Computed band gap, volume per atom and density for a set of crystals that contain sulfur

Calculations with PBE+U in VASP provided the band gap, volume per atom and density of 12 crystals that contain sulfur, which are presented in the following table. It should be added that the mean atomic mass follows from the formula alone and is not an outcome of the calculations.

| crystal | structure | band gap (eV) | volume per atom (Å³) | density (g/cm³) | mean atomic mass (u) |
|---|---|---|---|---|---|
| GaCuSeS | Cc | 0.844 | 20.95 | 4.840 | 61.08 |
| HgPb2SeS2 | P3m1 | 0.364 | 26.08 | 8.045 | 126.35 |
| CdPb2SeS2 | P3m1 | 0.706 | 25.71 | 7.211 | 111.65 |
| CdS | zinc blende | 1.036 | 26.10 | 4.596 | 72.23 |
| ZrS | rock salt | 0.000 | 17.86 | 5.731 | 61.64 |
| Zn2SeS | P3m1 | 1.717 | 21.46 | 4.678 | 60.45 |
| Ti4TeS3 | P-6m2 | 0.000 | 16.98 | 5.077 | 51.91 |
| Ag4SO | P-43m | 0.730 | 22.20 | 5.979 | 79.92 |
| Cu2Ag2SO | Cmm2 | 0.758 | 19.10 | 5.663 | 65.15 |
| ZnHgSeS | P3m1 | 0.000 | 24.70 | 6.337 | 94.25 |
| NaMn2InS4 | I-42m | 2.288 | 25.14 | 3.104 | 46.99 |
| ZnS | zinc blende | 2.445 | 19.70 | 4.107 | 48.72 |

HgPb2SeS2 shows the highest density in the set, 8.045 g/cm³, while the lowest density, 3.104 g/cm³, is found for NaMn2InS4. Crystals with a higher density tend to have a higher mean atomic mass as well, although the trend is not without exceptions.

Ti4TeS3 and CdS go against this tendency. Ti4TeS3 has the higher density of the two (5.077 g/cm³ against 4.596 g/cm³). Yet its mean atomic mass is lower: 51.91 u against 72.23 u. The lower density of CdS despite its heavier atoms is explained by the room they occupy: the volume per atom is 26.10 Å³, compared with 16.98 Å³ for Ti4TeS3. The mean density is 6.222 g/cm³ for the 5 entries that contain selenium and 4.894 g/cm³ for all other entries.